**Table: effective hole masses, crystals of two elements**

Table of effective hole masses, calculated with LDA in CP2K 2026.2, covering 8 crystals of two elements. The column of mean atomic mass was worked out from the formulae, not calculated.

```json
[
  {"crystal": "MgS (P4_2/mnm)", "hole mass (mₑ)": 2.574, "mean atomic mass (u)": 28.2},
  {"crystal": "Sb2Te3 (Pnma)", "hole mass (mₑ)": 2.231, "mean atomic mass (u)": 125.3},
  {"crystal": "AlN (P6_3/mmc)", "hole mass (mₑ)": 1.787, "mean atomic mass (u)": 20.5},
  {"crystal": "HgSe (P3_121)", "hole mass (mₑ)": 0.782, "mean atomic mass (u)": 139.8},
  {"crystal": "RbTe (Pbam)", "hole mass (mₑ)": 0.474, "mean atomic mass (u)": 106.5},
  {"crystal": "SnSe2 (Fdd2)", "hole mass (mₑ)": 0.285, "mean atomic mass (u)": 92.2},
  {"crystal": "ZnSe (P6_3mc)", "hole mass (mₑ)": 0.237, "mean atomic mass (u)": 72.2},
  {"crystal": "GaSe (P6_3mc)", "hole mass (mₑ)": 0.193, "mean atomic mass (u)": 74.3}
]
```

Of all entries, MgS shows the largest effective hole mass (2.574 mₑ) and GaSe the smallest (0.193 mₑ). No clear trend links the mean atomic mass to the effective hole mass here.